Runs with PBEsol in GPAW 26.7.0 give the gap between filled and empty levels and maximum atomic spin moment of 6 point defects in crystals that contain nitrogen shown below.

| crystal | crystal structure | defect | gap between filled and empty levels (eV) | max. spin moment of an atom (μB) |
|---|---|---|---|---|
| Si3N4 | P31c | Si-on-N antisite (site 4 of 4), cell of 28 atoms | 0.569 | 0.247 |
| Hf2SN2 | Immm | N interstitial, cell of 26 atoms | 0.344 | 0.177 |
| Si3Ge3N8 | P-6 | 6.25% C | 0.339 | 0.228 |
| Si2GeN4 | Pm | 12.5% Bi | 0.323 | 0.149 |
| Ge2SiN4 | I-42d | In-doped, cell of 28 atoms | 0.000 | 0.057 |
| Si3Ge2SnN8 | Pm | Si vacancy (site 1 of 3), cell of 27 atoms | 0.000 | 0.171 |

As a rule, where the maximum atomic spin moment is larger, the gap between filled and empty levels is larger too. Not every pair follows the rule. The maximum atomic spin moment of Si3Ge3N8 with 6.25% C is larger than that of the N interstitial in Hf2SN2, 0.228 μB against 0.177 μB, yet its gap between filled and empty levels, 0.339 eV, is smaller than that of the N interstitial in Hf2SN2, 0.344 eV.